# Calculated maximum atomic spin moment and gap between filled and empty levels for point defects in crystals that contain tin

The table below lists the maximum atomic spin moment and gap between filled and empty levels of 7 point defects in crystals that contain tin, all calculated with LDA in VASP. We did not relax the structures with the same method. They had been relaxed with PBE before these calculations.

<table>
<tr><th>crystal</th><th>crystal structure</th><th>defect</th><th>max. spin moment of an atom (μB)</th><th>gap between filled and empty levels (eV)</th></tr>
<tr><td>HfSn3O8</td><td>P2/m</td><td>6.25% N</td><td>0.575</td><td>0.52</td></tr>
<tr><td>SnO2</td><td>P4_2/mnm</td><td>F interstitial, cell of 25 atoms</td><td>0.316</td><td>0.35</td></tr>
<tr><td>SnSe2</td><td>I-42d</td><td>As-doped, cell of 30 atoms</td><td>0.323</td><td>0.26</td></tr>
<tr><td>TiSi2SnO8</td><td>Immm</td><td>B-doped, cell of 36 atoms</td><td>0.512</td><td>0.03</td></tr>
<tr><td>GeSnO4</td><td>Pmn2_1</td><td>Sn vacancy, cell of 23 atoms</td><td>0.577</td><td>0.00</td></tr>
<tr><td>Ge5SnN8</td><td>Pm</td><td>Ge vacancy (site 1 of 5), cell of 27 atoms</td><td>0.668</td><td>0.00</td></tr>
<tr><td>Mg2SnO4</td><td>Imma</td><td>In-doped, cell of 28 atoms</td><td>0.186</td><td>0.00</td></tr>
</table>

For this set of crystals there is no obvious connection between the gap between filled and empty levels and the maximum atomic spin moment.